The table below lists the substitution energy, maximum atomic spin moment, distance to the site's neighbours and change in volume per atom of 10 vanadium-doped crystals that contain oxygen, all of which I calculated with r2SCAN in VASP.

```
crystal	crystal structure	defect	substitution energy (eV)	max. spin moment of an atom (μB)	mean distance to neighbours (Å)	change in volume (%)
Na2MoO4	spinel	V-doped, cell of 28 atoms	1.448	0.24	1.72	-0.8
Al2SiO5	P-1	V-doped, cell of 32 atoms	2.196	0.94	1.78	2.0
WSnO5	Pm	V-doped, cell of 28 atoms	1.380	0.14	2.01	-1.1
Zr2HfTiO8	I-4	V-doped, cell of 48 atoms	2.303	0.95	1.83	0.0
Hf2SiSnO8	I-4m2	V-doped, cell of 24 atoms	5.469	1.11	1.92	-2.6
Ba2HfO4	I4/mmm	V-doped, cell of 35 atoms	3.588	0.97	1.98	-1.8
Ba2HfTiO6	Fm-3m	V-doped, cell of 40 atoms	2.645	0.98	1.97	-0.5
Al2O3	R-3c	V-doped, cell of 40 atoms	2.266	1.84	2.00	1.4
MgMoO4	P2/c	V-doped, cell of 24 atoms	1.274	0.25	1.79	-1.2
BaWO4	I4_1/a	V-doped, cell of 24 atoms	1.813	0.23	1.72	-0.6
```

On the whole, the substitution energy is higher where the maximum atomic spin moment is larger. The tendency does not hold for V-doped Al2O3 and V-doped Ba2HfO4: with 1.84 μB the maximum atomic spin moment of V-doped Al2O3 is larger than the 0.97 μB of V-doped Ba2HfO4, while the substitution energy of V-doped Al2O3, 2.266 eV, is lower than that of V-doped Ba2HfO4, 3.588 eV. Of the crystals listed, V-doped Al2O3 has the largest maximum atomic spin moment, 1.84 μB, and V-doped WSnO5 the smallest, 0.14 μB. The defects are neutral, and their energies are for atoms exchanged with the pure elements.